The table below lists the formation energy, density of states near the Fermi level, volume per atom and density of 9 crystals of space group P-6m2, all calculated with PBE in SIESTA.

| crystal | formation energy (eV/atom) | DOS within 0.2 eV of the Fermi level (states/eV per atom) | volume per atom (Å³) | density (g/cm³) |
|---|---|---|---|---|
| LaPtSb | -1.1055 | 0.4 | 26.1 | 9.668 |
| AlSn3 | 0.1576 | 0.5 | 26.0 | 6.112 |
| Na6CS | 0.0875 | 0.2 | 22.0 | 1.716 |
| Zn4CuAs3 | 0.1250 | 0.3 | 18.1 | 6.290 |
| ScTi6Mo | 0.0901 | 1.4 | 17.7 | 5.022 |
| V6BiSb | 0.0834 | 0.9 | 16.3 | 8.102 |
| ZrTaN2 | -1.5812 | 0.4 | 11.4 | 10.889 |
| Ta2NbCN2 | -1.0429 | 0.4 | 11.1 | 12.292 |
| VW2N3 | -0.6795 | 0.5 | 9.9 | 12.881 |

As a rule, though not a strict one, the formation energy decreases as the density increases. One departure concerns AlSn3 and Na6CS. With 6.112 g/cm³, AlSn3 has a higher density than Na6CS with 1.716 g/cm³, but its formation energy is higher: 0.1576 eV/atom compared with 0.0875 eV/atom. VW2N3 has the highest density in the table, at 12.881 g/cm³, and Na6CS has the lowest density, at 1.716 g/cm³. The mean density is 12.021 g/cm³ among the 3 entries that contain nitrogen and 6.152 g/cm³ among those that do not.